## Crystals of space group C2/m: volume per atom, density, density of states near the Fermi level and formation energy

The following table gives volume per atom, density, density of states near the Fermi level and formation energy for each of 9 crystals of space group C2/m, as calculated at the optB86b-vdW level in VASP 6.6.1.

```
crystal  volume per atom (Å³)  density (g/cm³)  DOS within 0.2 eV of the Fermi level (states/eV per atom)  formation energy (eV/atom)
Pt4SiGe                 16.20            15.05                                                      0.256                      −0.513
Pd4SiGe                 15.94             9.14                                                      0.481                      −0.496
Al5Ni                   14.81             3.62                                                      0.390                      −0.153
TiAl5                   16.28             3.11                                                      0.685                      −0.149
Mg2Ge3                  19.60             4.52                                                      0.458                      −0.037
Al5Cu                   15.49             3.55                                                      0.394                      −0.027
Al5Ag                   16.61             4.05                                                      0.385                       0.004
Zn2Ge3                  18.16             6.38                                                      0.403                       0.169
Cd2Ge3                  21.22             6.93                                                      0.460                       0.188
```

When the crystals are compared pairwise, the one with the higher formation energy mostly has the larger volume per atom too. An exception is found in Al5Ni and Pt4SiGe. The formation energy is −0.153 eV/atom for Al5Ni and −0.513 eV/atom for Pt4SiGe, so Al5Ni has the higher formation energy, while its volume per atom, 14.81 Å³, is smaller than that of Pt4SiGe, 16.20 Å³. At the upper end of the formation energy column stands Cd2Ge3 with 0.188 eV/atom. At the lower end stands Pt4SiGe with −0.513 eV/atom.